### Results on minimum direct gap and formation energy for crystals that contain potassium

Calculations with PBE in Quantum ESPRESSO have now been completed for 14 crystals that contain potassium, and the table presents the resulting minimum direct gap and formation energy. The column for mean atomic mass requires no calculation, since it is determined by the formula.

| crystal | minimum direct gap (eV) | mean atomic mass (u) | formation energy (eV/atom) |
|---|---|---|---|
| KScTi2O6 (Amm2) | 3.2 | 27.58 | -2.8818 |
| KScO2 (R-3m) | 4.1 | 29.01 | -2.7567 |
| CsKF2 (P4/mmm) | 5.1 | 52.50 | -2.6607 |
| K2ZrAlBO6 (R3m) | 3.5 | 27.56 | -2.5636 |
| KScSn2O6 (Amm2) | 1.7 | 41.75 | -1.8713 |
| KHf2AlS5O (Amm2) | 1.3 | 59.94 | -1.5089 |
| KNaLi2Se2 (P4mm) | 2.2 | 38.98 | -1.1810 |
| KNa2SbBr6 (P4/m) | 0.9 | 68.63 | -1.1748 |
| K2TaAgS4 (Fddd) | 2.5 | 61.91 | -1.0515 |
| K5NaSe3 (P-62m) | 1.2 | 50.60 | -0.9373 |
| KInSe2 (I-42d) | 1.4 | 77.97 | -0.8862 |
| KInTe2 (I4/mcm) | 1.2 | 102.28 | -0.7047 |
| K2CdAu4S4 (Ibam) | 2.1 | 100.61 | -0.5873 |
| K2Hg3Ge2Te8 (C2) | 0.7 | 123.07 | -0.3163 |

A higher formation energy is, for the most part, accompanied by a smaller minimum direct gap. K2CdAu4S4 and KNa2SbBr6 form an exception: the higher formation energy belongs to K2CdAu4S4 (-0.5873 eV/atom, compared with -1.1748 eV/atom), whereas its minimum direct gap (2.1 eV) is larger than that of KNa2SbBr6 (0.9 eV). Among all entries, the minimum direct gap is largest for CsKF2, with 5.1 eV, and smallest for K2Hg3Ge2Te8, with 0.7 eV.